Below are 13 crystals that contain scandium with their formation energy, volume per atom and density, as calculated in UPET 0.3.1 with PET-OMAD-S. The mean atomic mass is simply derived from the formula, so it does not depend on the calculations.

| crystal | structure | formation energy (eV/atom) | volume per atom (Å³) | density (g/cm³) | mean atomic mass (u) |
|---|---|---|---|---|---|
| MgSc3B8 | P6/mmm | −0.70 | 9.73 | 3.50 | 20 |
| Sc3AlBN5 | Cm | −1.43 | 10.31 | 3.91 | 24 |
| Sc2AlGaB2N6 | Cm | −1.08 | 10.19 | 3.97 | 24 |
| ScAlN2 | P2/m | −1.65 | 9.77 | 4.25 | 25 |
| Mg2Sc | P6_3/mmc | 0.03 | 22.96 | 2.26 | 31 |
| YSc5N6 | C2/m | −2.03 | 11.68 | 4.71 | 33 |
| Sc6InN7 | R-3m | −1.77 | 11.35 | 5.04 | 34 |
| ScPS2 | C2/c | −0.92 | 19.01 | 3.06 | 35 |
| YSc3GaN5 | Cm | −1.60 | 11.52 | 5.24 | 36 |
| Sc2ZnS4 | spinel | −1.64 | 20.07 | 3.35 | 41 |
| Sc2InC | P6_3/mmc | −0.60 | 18.06 | 4.98 | 54 |
| Sc4Se3S | Pm-3m | −1.77 | 19.03 | 4.89 | 56 |
| ScCuSn | half-Heusler | −0.61 | 19.36 | 6.50 | 76 |

The largest volume per atom in the table belongs to Mg2Sc (22.96 Å³), the smallest volume per atom to MgSc3B8 (9.73 Å³). There is a rough trend that the mean atomic mass is higher where the volume per atom is larger. Mg2Sc and Sc2InC go the other way. Although the volume per atom of Mg2Sc (22.96 Å³) is larger than that of Sc2InC (18.06 Å³), the mean atomic mass of Mg2Sc (31 u) is lower than that of Sc2InC (54 u). Crystals that contain nitrogen (6 of them) have a mean volume per atom of 10.80 Å³, compared with 18.32 Å³ for the others.